### Density, minimum optical phonon frequency, effective electron mass and band gap of crystals that contain oxygen from calculation

In the following table you will find 6 crystals that contain oxygen together with their density, minimum optical phonon frequency, effective electron mass and band gap. All of these numbers were calculated with PBE+D3(BJ) in the unnamed plane-wave code.

```json
[
  {"crystal": "Mg2SiSnO6 (R3)", "density (g/cm³)": 4.811, "min. optical phonon at Γ (cm⁻¹)": 193.75, "electron mass (mₑ)": 0.380, "band gap (eV)": 3.54},
  {"crystal": "MgZnH4O4 (C2/m)", "density (g/cm³)": 3.249, "min. optical phonon at Γ (cm⁻¹)": 142.27, "electron mass (mₑ)": 0.383, "band gap (eV)": 3.04},
  {"crystal": "SnSb2O6 (R3)", "density (g/cm³)": 5.633, "min. optical phonon at Γ (cm⁻¹)": 99.44, "electron mass (mₑ)": 1.297, "band gap (eV)": 1.35},
  {"crystal": "LaBiI2O2 (P4mm)", "density (g/cm³)": 6.993, "min. optical phonon at Γ (cm⁻¹)": 37.73, "electron mass (mₑ)": 0.232, "band gap (eV)": 1.65},
  {"crystal": "SrZrBr2O2 (P4mm)", "density (g/cm³)": 5.078, "min. optical phonon at Γ (cm⁻¹)": -52.94, "electron mass (mₑ)": 0.941, "band gap (eV)": 2.16},
  {"crystal": "Bi2SBr2O (P-4m2)", "density (g/cm³)": 7.415, "min. optical phonon at Γ (cm⁻¹)": -82.03, "electron mass (mₑ)": 0.239, "band gap (eV)": 1.16}
]
```

Crystals with a higher minimum optical phonon frequency mostly have a lower density. The tendency does not hold for Mg2SiSnO6 and MgZnH4O4. The minimum optical phonon frequency of Mg2SiSnO6 is 193.75 cm⁻¹ and that of MgZnH4O4 is 142.27 cm⁻¹, but the density of Mg2SiSnO6, 4.811 g/cm³, is higher than the 3.249 g/cm³ of MgZnH4O4. The minimum optical phonon frequency ranges from −82.03 cm⁻¹ for Bi2SBr2O to 193.75 cm⁻¹ for Mg2SiSnO6. A negative entry in this table of phonon frequencies stands for an imaginary frequency, and such a frequency tells us that the structure, as given, is not stable.